This table summarises the Poisson's ratio and longitudinal speed of sound of 10 crystals that contain niobium. Each value comes from an r2SCAN calculation run in VASP.

| crystal | structure | Poisson's ratio | longitudinal speed of sound (km/s) |
|---|---|---|---|
| NbAlFe2 | Heusler | 0.24 | 7.45 |
| Ta2NbGe3 | P-3m1 | 0.30 | 4.97 |
| NbAl5Pt2 | I4/mmm | 0.29 | 5.38 |
| K2TaNbO6 | Fm-3m | 0.24 | 8.01 |
| NbPbO3 | cubic perovskite | 0.40 | 5.38 |
| Nb6BiSb | Pm-3 | 0.30 | 5.33 |
| NbP | WC type | 0.24 | 7.39 |
| Nb4Co4SiGe3 | P-43m | 0.26 | 6.65 |
| NbAs2 | C2/m | 0.21 | 5.98 |
| NbW2 | cubic Laves | 0.35 | 5.03 |

Crystals with a higher Poisson's ratio generally have a lower longitudinal speed of sound, although the trend is not without exceptions. NbPbO3 and Ta2NbGe3 go against this tendency. NbPbO3 has the higher Poisson's ratio (0.40 against 0.30), yet its longitudinal speed of sound is higher (5.38 km/s against 4.97 km/s). In terms of longitudinal speed of sound, the extremes are K2TaNbO6 (8.01 km/s) and Ta2NbGe3 (4.97 km/s).